# Results for crystals of space group Pm: density of states near the Fermi level and formation energy

Calculations with PBEsol in VASP gave the density of states near the Fermi level and formation energy of 12 crystals of space group Pm, which are listed in the table. Unlike the other columns, the mean atomic mass came from the formula rather than from the calculations. Not all of these crystals are necessarily obtainable in practice, and some are purely hypothetical. Calculations of this kind did not settle that question.

| crystal | DOS within 0.2 eV of the Fermi level (states/eV per atom) | formation energy (eV/atom) | mean atomic mass (u) |
|---|---|---|---|
| CuAg5Bi2 | 0.33 | 0.0917 | 128 |
| Ti3NbSi3Ge | 0.60 | -0.5385 | 49 |
| NiPd3Pt2Ge3 | 0.24 | -0.4901 | 110 |
| MnCo2NiB4 | 0.43 | -0.4481 | 34 |
| MgCu3O4 | 0.85 | -0.9978 | 35 |
| Zn3Pt3Sn2 | 0.32 | -0.3799 | 127 |
| CoNi3SiPb3 | 0.50 | 0.0263 | 111 |
| TaW2Mo3 | 0.45 | -0.0640 | 139 |
| Ag5PdSn2 | 0.30 | -0.1346 | 110 |
| Ni3PdSi2Ge2 | 0.28 | -0.4828 | 60 |
| Ga2In2SbP3 | 0.02 | -0.1955 | 73 |
| HfTa2WSi4 | 0.48 | -0.4631 | 105 |

- The formation energy mostly rose with the mean atomic mass across the table.
- NiPd3Pt2Ge3 (mean atomic mass 110 u, formation energy -0.4901 eV/atom) and MnCo2NiB4 (mean atomic mass 34 u, formation energy -0.4481 eV/atom) did not fit: the crystal with the higher mean atomic mass had the lower formation energy.
- The formation energy was highest for CuAg5Bi2, with 0.0917 eV/atom, and lowest for MgCu3O4, with -0.9978 eV/atom.